The table covers 9 crystals of space group R3. Their volume per atom and band gap were not measured but calculated, using PBE+D3(BJ) as implemented in SIESTA. Mean atomic masses were taken from the formulas, not from the calculations. Calculations of this kind do not show whether a crystal can be made, and some of the crystals here exist only on paper.

| crystal | volume per atom (Å³) | band gap (eV) | mean atomic mass (u) |
|---|---|---|---|
| AlGa2As3 | 23.25 | 0.69 | 65.20 |
| GaIn3O6 | 12.31 | 1.11 | 51.02 |
| AlIn3O6 | 11.93 | 1.48 | 46.74 |
| ZnCdSiGeO6 | 10.41 | 2.30 | 37.45 |
| AlGa2N3 | 11.27 | 2.55 | 34.74 |
| MgZnGe2O6 | 10.18 | 2.63 | 33.09 |
| Si3Ge3N8 | 10.62 | 2.90 | 29.59 |
| Al2GaInO6 | 10.01 | 2.99 | 33.45 |
| MgZnSiGeO6 | 9.58 | 3.36 | 28.64 |

A higher mean atomic mass tended to go with a smaller band gap in this table. An example that did not follow was Al2GaInO6 against MgZnGe2O6. The mean atomic mass was 33.45 u for Al2GaInO6 and 33.09 u for MgZnGe2O6, yet the band gap of Al2GaInO6 (2.99 eV) was larger than that of MgZnGe2O6 (2.63 eV). Of the crystals in the table, 4 contain germanium. Their mean band gap was 2.80 eV, against 1.76 eV for the others.